Band gaps for crystals of two elements

The table lists the band gaps of 11 crystals of two elements, calculated with HSE06 in VASP. Structures: relaxed with rev-vdW-DF2 before these calculations. The column of mean atomic mass comes from the chemical formula alone.

```
crystal  structure  mean atomic mass (u)  band gap (eV)
BN        P6_3/mmc                 12.41           4.79
GeSe           R3m                 75.80           0.69
GeH4          C2/c                 15.33           2.21
SnO         Pmn2_1                 67.35           2.13
TiS2        P6_3mc                 37.33           0.54
ZnCl2         R-3m                 45.43           5.70
GaTe      P6_3/mmc                 98.66           0.72
CoCl2         R-3m                 43.28           3.96
AlN       P6_3/mmc                 20.49           3.00
SrBr2       rutile                 82.48           5.67
MnI2          C2/m                102.91           3.35
```

In this set, the mean atomic mass is no guide to the band gap. Of all entries, ZnCl2 shows the largest band gap (5.70 eV) and TiS2 the smallest band gap (0.54 eV).